### Results for crystals of two elements: volume per atom and density

The table below lists the volume per atom and density of 8 crystals of two elements, calculated with PBE in VASP 6.6.1. No calculation was needed for the mean atomic mass, which is obtained from the formula.

| crystal | structure | volume per atom (Å³) | mean atomic mass (u) | density (g/cm³) |
|---|---|---|---|---|
| Li2Au | cubic Laves | 14.44 | 70.28 | 8.08 |
| SnAs2 | R3m | 24.27 | 89.52 | 6.13 |
| Zn2Pb3 | P4/mmm | 42.75 | 150.47 | 5.84 |
| GeSe5 | R-3m | 25.34 | 77.91 | 5.11 |
| LiSm | rock salt | 29.69 | 78.65 | 4.40 |
| P3C | Pm-3n | 12.86 | 26.23 | 3.39 |
| LiV | P6_3/mmc | 20.84 | 28.94 | 2.31 |
| PN | Cmmm | 17.04 | 22.49 | 2.19 |

The density ranges from 2.19 g/cm³ for PN to 8.08 g/cm³ for Li2Au. If the crystals are compared in pairs, the one with the higher density usually also has the higher mean atomic mass. Compare Li2Au with Zn2Pb3: Li2Au has the higher density (8.08 g/cm³ against 5.84 g/cm³) but the lower mean atomic mass (70.28 u against 150.47 u). Why is Zn2Pb3 less dense than Li2Au despite its heavier atoms? Its atoms occupy more room, 42.75 Å³ per atom compared with 14.44 Å³, and density is the mean atomic mass divided by the volume per atom.